This exercise uses calculated data for 8 crystals that contain selenium. The table gives effective electron mass and band gap, obtained with AM05 in Elk 10.4.9. The crystal structures were relaxed beforehand with PBEsol. The mean atomic masses require no calculation. They are taken from the formulas.

```
crystal   structure  electron mass (mₑ)  mean atomic mass (u)  band gap (eV)
Sr3SeO2       P-3m1               0.455                  62.3            1.6
SrSe      rock salt               0.379                  83.3            2.1
CaSe      rock salt               0.378                  59.5            1.9
MgSe      rock salt               0.287                  51.6            1.8
ScPbSe2I      I-4m2               0.248                 107.4            0.9
ScSnSe2I      I-4m2               0.192                  89.7            0.6
Zn2SeS         P3m1               0.138                  60.4            1.5
ZnSe         P6_3mc               0.101                  72.2            1.4
```

There is a general trend between the band gap and the effective electron mass. It is not strict, but a larger band gap mostly means a larger effective electron mass. An exception to the trend: CaSe has a larger band gap than Sr3SeO2 (1.9 eV against 1.6 eV), but a smaller effective electron mass (0.378 mₑ against 0.455 mₑ). Next, compare Zn2SeS with ScPbSe2I. This comparison also goes against the tendency. The band gap is 1.5 eV for Zn2SeS and 0.9 eV for ScPbSe2I, so the band gap of Zn2SeS is larger. The effective electron mass is 0.138 mₑ for Zn2SeS and 0.248 mₑ for ScPbSe2I. Thus the effective electron mass of Zn2SeS is smaller than that of ScPbSe2I. For Sr3SeO2 the effective electron mass is 0.455 mₑ, the largest value in the table. For ZnSe it is 0.101 mₑ, the smallest value.

Band gaps calculated with AM05 are usually smaller than measured ones.